Calculated values of band gap and volume per atom follow for 12 crystals of space group P-42_1m. Method: r2SCAN. Program: VASP.

| crystal | band gap (eV) | volume per atom (Å³) |
|---|---|---|
| HfNbO4 | 0.00 | 12.15 |
| IrRuO4 | 0.00 | 10.59 |
| HfSnS4 | 0.00 | 22.88 |
| NaSn5 | 0.00 | 29.94 |
| RuWO4 | 0.27 | 10.90 |
| WSe3 | 0.64 | 39.20 |
| HfGeO4 | 3.21 | 10.88 |
| ZrSnO4 | 3.38 | 12.55 |
| Ba2CdGe2O7 | 3.46 | 17.37 |
| LuTaO4 | 3.71 | 12.80 |
| Ba2ZnGe2O7 | 3.72 | 16.27 |
| Sr2MgSi2O7 | 5.24 | 13.84 |

No clear link between the volume per atom and the band gap appears in these results. The volume per atom of WSe3 is the largest in the set (39.20 Å³). The volume per atom of IrRuO4 is the smallest (10.59 Å³). Grouped by whether they contain oxygen: mean volume per atom is 13.04 Å³ for the 9 that do and 30.67 Å³ for those that do not. The volume per atom of RuWO4 is 10.90 Å³, close to the 10.88 Å³ of HfGeO4. The band gap is not close: 0.27 eV for RuWO4, 3.21 eV for HfGeO4.